For 8 crystals that contain indium, the net spin moment per atom and degree of spin polarisation near the Fermi level were calculated with LDA (VWN) using FLEUR, and the results are collected in the table below. The crystal structures used in these calculations had previously been relaxed with PBE. The column for the mean atomic mass is derived from the formula of each crystal rather than from the calculations.

```
crystal            net moment per atom (μB)  mean atomic mass (u)  degree of spin polarisation (%)
MnInNi2 (Heusler)                      1.04                    72                               33
InNi6Sn (P4/mmm)                       0.04                    73                               16
In2CoNi (P4/mmm)                       0.17                    87                               22
In3Co2Ni (P-3m1)                       0.25                    87                               19
InCoAu2Sn (P3m1)                       0.28                   137                               70
SmLuIn2 (Heusler)                      1.50                   139                               78
TmLuIn2 (Heusler)                      0.29                   143                               80
TbInAu2 (Heusler)                      1.47                   167                               82
```

On the whole, the mean atomic mass is higher where the degree of spin polarisation near the Fermi level is higher. MnInNi2 departs from this tendency: its degree of spin polarisation near the Fermi level is higher than that of In3Co2Ni (33 % against 19 %), yet its mean atomic mass is lower (72 u against 87 u).

Averaged over the 4 crystals that contain nickel, the degree of spin polarisation near the Fermi level is 22 %. For the others, the mean is 78 %. The degree of spin polarisation near the Fermi level ranges from 16 % for InNi6Sn to 82 % for TbInAu2.